This entry collects distance to the site's neighbours and change in volume per atom for 8 sodium-doped crystals that contain silicon. None of the values is measured: I calculated all of them in the unnamed plane-wave code with PBEsol.

| crystal | crystal structure | defect | mean distance to neighbours (Å) | change in volume (%) |
|---|---|---|---|---|
| BaCuSi2P3 | P2_1/m | Na-doped, cell of 42 atoms | 3.286 | −1.2 |
| SrSiO3 | cubic perovskite | Na-doped, cell of 40 atoms | 2.573 | −1.0 |
| Hf2Ti5NbSi8 | Pmm2 | Na-doped, cell of 32 atoms | 2.920 | 0.5 |
| BaSi2 | Pnma | Na-doped, cell of 24 atoms | 2.987 | 0.7 |
| WSi2 | I4/mmm | Na-doped, cell of 48 atoms | 2.658 | 0.9 |
| SiN2 | Pa-3 | Na-doped, cell of 48 atoms | 2.123 | 2.6 |
| SiC | P6_3mc | Na-doped, cell of 32 atoms | 2.229 | 2.7 |
| SiO2 | P4_2/mnm | Na-doped, cell of 48 atoms | 2.032 | 3.0 |

On the whole, the change in volume per atom is smaller where the distance to the site's neighbours is larger. Compare Na-doped BaSi2 and Na-doped SrSiO3. Although the distance to the site's neighbours of Na-doped BaSi2 (2.987 Å) is larger than that of Na-doped SrSiO3 (2.573 Å), the change in volume per atom of Na-doped BaSi2 (0.7 %) is larger than that of Na-doped SrSiO3 (−1.0 %). Of the crystals listed, Na-doped SiO2 has the largest change in volume per atom, 3.0 %, and Na-doped BaCuSi2P3 the smallest, −1.2 %.